This page collects calculated density of states near the Fermi level and substitution energy for 18 indium-doped crystals. The calculations used PBEsol in Quantum ESPRESSO.

<table>
<tr><th>crystal</th><th>crystal structure</th><th>defect</th><th>DOS within 0.4 eV of the Fermi level (states/eV per atom)</th><th>substitution energy (eV)</th></tr>
<tr><td>AuPd</td><td>P4/mmm</td><td>In-doped, cell of 32 atoms</td><td>0.6</td><td>-1.337</td></tr>
<tr><td>Ba2LaTaCu2O8</td><td>P4/mmm</td><td>In-doped, cell of 28 atoms</td><td>0.1</td><td>-1.243</td></tr>
<tr><td>BaLaCuBO5</td><td>P4bm</td><td>In-doped, cell of 36 atoms</td><td>0.0</td><td>-1.112</td></tr>
<tr><td>AgW4</td><td>I4/mmm</td><td>In-doped, cell of 25 atoms</td><td>0.8</td><td>-0.910</td></tr>
<tr><td>Hg2TeS</td><td>R3m</td><td>In-doped, cell of 28 atoms</td><td>0.1</td><td>-0.579</td></tr>
<tr><td>LaZn</td><td>CsCl type</td><td>In-doped, cell of 32 atoms</td><td>0.9</td><td>-0.418</td></tr>
<tr><td>MgCu2</td><td>R-3m</td><td>In-doped, −1.5% biaxial strain in the (111) plane, cell of 24 atoms</td><td>0.4</td><td>0.083</td></tr>
<tr><td>Si3GeSnC3</td><td>P3m1</td><td>In-doped, cell of 32 atoms</td><td>0.2</td><td>0.119</td></tr>
<tr><td>CaHg</td><td>CsCl type</td><td>In-doped, cell of 32 atoms</td><td>0.6</td><td>0.203</td></tr>
<tr><td>GeSn</td><td>R-3m</td><td>In-doped, cell of 28 atoms</td><td>0.1</td><td>0.302</td></tr>
<tr><td>LaAl3Au</td><td>I4mm</td><td>In-doped, cell of 25 atoms</td><td>0.3</td><td>0.360</td></tr>
<tr><td>HfNbO4</td><td>P-4m2</td><td>In-doped, cell of 24 atoms</td><td>0.2</td><td>0.553</td></tr>
<tr><td>ZrAl2</td><td>P6_3/mmc</td><td>In-doped, cell of 36 atoms</td><td>0.4</td><td>0.749</td></tr>
<tr><td>Ti2SiGe</td><td>Pmmm</td><td>In-doped, cell of 32 atoms</td><td>0.6</td><td>1.208</td></tr>
<tr><td>WSiGe</td><td>I4mm</td><td>In-doped, cell of 27 atoms</td><td>0.2</td><td>1.420</td></tr>
<tr><td>TiMoCN</td><td>P3m1</td><td>In-doped, cell of 36 atoms</td><td>0.5</td><td>2.659</td></tr>
<tr><td>WN</td><td>P6_3mc</td><td>In-doped, cell of 32 atoms</td><td>0.4</td><td>3.540</td></tr>
<tr><td>NbCrMo2N4</td><td>P-6m2</td><td>In-doped, cell of 32 atoms</td><td>0.4</td><td>3.570</td></tr>
</table>

The table shows no clear link between substitution energy and density of states near the Fermi level. Among the entries, 3 contain nitrogen. Their substitution energy averages 3.256 eV, while the other crystals average -0.040 eV.